## Exercise: comparing elastic constant C13, Young's modulus and elastic constant C44 across crystals that contain oxygen

For this exercise, 17 crystals that contain oxygen were calculated with MACE-MPA-0 in MACE, and the table gives their elastic constant C13, Young's modulus and elastic constant C44.

```
crystal	structure	C13 (GPa)	Young's modulus (GPa)	C44 (GPa)
TiSiO4	I-4m2	160.16	231.0	101.40
HfTa3C2O2	P3m1	155.37	189.8	47.11
BaTiAl2O6	P4/mmm	96.03	210.1	64.63
NaNb2FeO6	P4/mmm	88.10	203.1	50.31
MgHfO3	P4/mbm	84.89	142.3	18.79
BaCaHf2O6	P4mm	82.67	145.1	25.66
YAlO3	R3	73.17	186.6	47.44
SnSiO4	P-3m1	69.98	40.7	3.58
Ba2YNbO6	P4/mmm	63.75	166.2	49.81
Ba2RuPbO6	P4/mmm	59.56	144.1	55.09
NaNbO3	R3c	55.17	105.8	31.92
PbSbAsO6	P312	48.90	122.2	35.89
Mn4C3O	R-3m	34.10	155.4	56.91
BeSeO4	I-4	27.16	67.5	34.58
Ga6O	R-3m	22.09	54.1	16.93
Ti2AgSbO6	R3	16.71	34.5	0.72
Rb2K2Br2O	I4/mmm	8.42	19.3	5.15
```

Of the crystals in the table, TiSiO4 has the highest Young's modulus, 231.0 GPa, and Rb2K2Br2O the lowest, 19.3 GPa. As a rule, the Young's modulus and the elastic constant C44 rise together here, although the rule need not hold for every pair. A case that runs against it is HfTa3C2O2, whose Young's modulus of 189.8 GPa exceeds the 144.1 GPa of Ba2RuPbO6, while its elastic constant C44 of 47.11 GPa is lower than the value for Ba2RuPbO6, 55.09 GPa.